This data set lists the net spin moment per atom, Fermi velocity and density of states near the Fermi level of 15 crystals that contain manganese, all calculated with r2SCAN in VASP 6.6.1.

```
crystal      structure  net moment per atom (μB)  mean Fermi velocity (×10⁵ m/s)  DOS within 0.2 eV of the Fermi level (states/eV per atom)
MnAl2           P4/mmm                      0.61                             5.1                                                       0.44
MnB               Cmcm                      1.05                             3.4                                                       0.32
MnNi2Si        Heusler                      1.06                             5.2                                                       0.52
MnPt2Sb        Heusler                      1.15                             6.4                                                       0.45
MnAu3       Cu3Au type                      1.18                             9.0                                                       0.38
MnInNi2        Heusler                      1.22                             4.5                                                       0.70
MnNi2Hg        Heusler                      1.28                             6.2                                                       0.37
MnNiPdPt          P2/m                      1.34                             4.9                                                       0.59
MnPtAs    half-Heusler                      1.37                             6.9                                                       0.30
MnInCo2        Heusler                      1.45                             3.0                                                       0.99
MnCoNiPd          Pmm2                      1.70                             4.6                                                       0.50
MnAlFe2        Heusler                      1.91                             2.6                                                       0.94
ThMn2           I4/mmm                      2.04                             3.0                                                       1.07
MnCrSe2         P4/mmm                      2.25                             5.9                                                       0.26
Mn3Pb       Cu3Au type                      3.01                             3.1                                                       1.15
```

Of all entries, MnAu3 has the highest Fermi velocity, at 9.0 ×10⁵ m/s, while MnAlFe2 has the lowest Fermi velocity, at 2.6 ×10⁵ m/s. The densities of states near the Fermi level and Fermi velocities in the table broadly move in opposite directions, so that a crystal with a higher density of states near the Fermi level usually has a lower Fermi velocity. One departure from this trend is MnNi2Si: its density of states near the Fermi level of 0.52 states/eV per atom is higher than that of MnB (0.32 states/eV per atom), yet its Fermi velocity, 5.2 ×10⁵ m/s, is higher than the 3.4 ×10⁵ m/s of MnB. Another case of this kind involves MnAu3 and MnCrSe2. With 0.38 states/eV per atom, the density of states near the Fermi level of MnAu3 is higher than the 0.26 states/eV per atom found for MnCrSe2, and yet the Fermi velocity of MnAu3 (9.0 ×10⁵ m/s) is higher than that of MnCrSe2 (5.9 ×10⁵ m/s).